The table lists degree of spin polarisation near the Fermi level and volume per atom for 10 crystals that contain platinum, all calculated with PBE in the unnamed code.

| crystal | structure | degree of spin polarisation (%) | volume per atom (Å³) |
|---|---|---|---|
| Fe2Co2Ni3Pt | P4mm | 51.24 | 11.806 |
| Fe2Ni5Pt | Pmmm | 56.44 | 11.835 |
| MnNi2Pt | Pmm2 | 3.28 | 12.704 |
| MnCoPdPt | Pmmm | 32.97 | 13.927 |
| Fe2PdPt | Pmmm | 50.42 | 13.949 |
| CoCuAuPt | Pmm2 | 69.76 | 14.299 |
| ScTaFe3Pt3 | P-4m2 | 85.33 | 14.697 |
| CoAgPdPt | Pmmm | 69.57 | 15.084 |
| MnPt3 | Cu3Au type | 23.22 | 15.150 |
| GdZnHgPt | F-43m | 1.99 | 20.505 |

The highest degree of spin polarisation near the Fermi level was found for ScTaFe3Pt3, at 85.33 %. The lowest degree of spin polarisation near the Fermi level was that of GdZnHgPt, at 1.99 %. The data gave no sign of a clear link between volume per atom and degree of spin polarisation near the Fermi level. CoAgPdPt and MnPt3 had nearly the same volume per atom (15.084 Å³ and 15.150 Å³) but clearly different degree of spin polarisation near the Fermi level: 69.57 % against 23.22 %.